**Calculated effective hole mass and formation energy for crystals of four elements**

The table lists the effective hole mass and formation energy of 18 crystals of four elements, calculated with r2SCAN in the unnamed code.

| crystal | hole mass (mₑ) | formation energy (eV/atom) |
|---|---|---|
| MgZnGe2As4 (I-4) | 0.137 | −0.2858 |
| Cd3Hg2SeS4 (I-4m2) | 0.214 | −0.5860 |
| MgZn2Cd2Te5 (R3m) | 0.306 | −0.6421 |
| YScAl2N4 (P4/mmm) | 0.335 | −1.3781 |
| Mg2Zn3Te3Se2 (R3m) | 0.348 | −0.8709 |
| Zn5Hg2Te6Se (Imm2) | 0.367 | −0.4771 |
| Y2Sc3InN6 (Pm) | 0.417 | −1.6249 |
| Cd2AgCCl (P4/mmm) | 0.449 | 0.1777 |
| Cu2HgSiS4 (I-42m) | 0.462 | −0.5139 |
| Zr2PtSnS8 (C2/m) | 0.748 | −1.0756 |
| Zr2ZnPbS6 (Pmm2) | 0.822 | −1.2290 |
| AlGaAg2O4 (P-3m1) | 1.041 | −1.7956 |
| TiSi4GeN8 (Pm) | 1.083 | −1.0979 |
| Sc2AlGaO6 (P-6m2) | 1.193 | −3.2658 |
| Si4GeSnN8 (Pm) | 1.197 | −0.7766 |
| YAl2BiO6 (R32) | 1.249 | −2.9202 |
| In2SiGeO7 (Imma) | 4.376 | −2.1243 |
| Ca2CrWO8 (I-4m2) | 7.934 | −2.6754 |

- Cd2AgCCl has the highest formation energy in the table, 0.1777 eV/atom, and Sc2AlGaO6 the lowest, −3.2658 eV/atom.
- Crystals with a larger effective hole mass mostly have a lower formation energy.
- Si4GeSnN8 and Y2Sc3InN6 go against this tendency: Si4GeSnN8 has the larger effective hole mass (1.197 mₑ against 0.417 mₑ), yet its formation energy is higher (−0.7766 eV/atom against −1.6249 eV/atom).
- Nearly equal effective hole masses, 1.193 mₑ for Sc2AlGaO6 and 1.197 mₑ for Si4GeSnN8, come with formation energies that differ clearly, −3.2658 eV/atom and −0.7766 eV/atom.

These results say nothing about whether every crystal here can actually be made. Some are known only from calculations.